### Change in volume per atom, distance to the site's neighbours and substitution energy of point defects in crystals that contain titanium

The table lists change in volume per atom, distance to the site's neighbours and substitution energy for 12 point defects in crystals that contain titanium. All values were calculated at the r2SCAN+SOC level with the unnamed plane-wave code.

```
crystal     crystal structure                      defect  change in volume (%)  mean distance to neighbours (Å)  substitution energy (eV)
TiCoSi                  P-62m  Hf-doped, cell of 27 atoms                  1.31                            2.843                      0.10
TiTaAl2                P4/mmm  Zn-doped, cell of 32 atoms                 -0.26                            2.838                      0.53
Ti2O3                    R-3c  Pb-doped, cell of 40 atoms                  3.05                            2.403                      6.14
TiAlCu2               Heusler  Hf-doped, cell of 32 atoms                  1.19                            2.659                      0.00
Ti2InN               P6_3/mmc  Se-doped, cell of 32 atoms                  4.63                            2.368                      3.95
TiNbAl2Ru4               R-3m  Mo-doped, cell of 32 atoms                 -0.45                            2.614                      0.70
PbTiO3                   P4mm  Pt-doped, cell of 30 atoms                 -3.66                            1.998                      8.78
Ti5Si3               P6_3/mcm  Hf-doped, cell of 48 atoms                  0.89                            2.668                      0.67
Ti2SbP               P6_3/mmc  Ge-doped, cell of 32 atoms                 -1.11                            2.713                      0.48
Ti2Sn                P6_3/mmc  Bi-doped, cell of 36 atoms                  0.48                            2.961                      1.05
TiCr2             cubic Laves  Nb-doped, cell of 24 atoms                  0.50                            2.874                     -0.02
TiS                 NiAs type  Sn-doped, cell of 36 atoms                  3.76                            2.651                      5.02
```

Of all entries, Pt-doped PbTiO3 has the highest substitution energy, 8.78 eV. Nb-doped TiCr2 has the lowest one, -0.02 eV. In this table, the distance to the site's neighbours tends to drop as the substitution energy rises. Bi-doped Ti2Sn and Hf-doped TiAlCu2 go against this tendency. Bi-doped Ti2Sn has the higher substitution energy (1.05 eV against 0.00 eV), but its distance to the site's neighbours is larger (2.961 Å against 2.659 Å).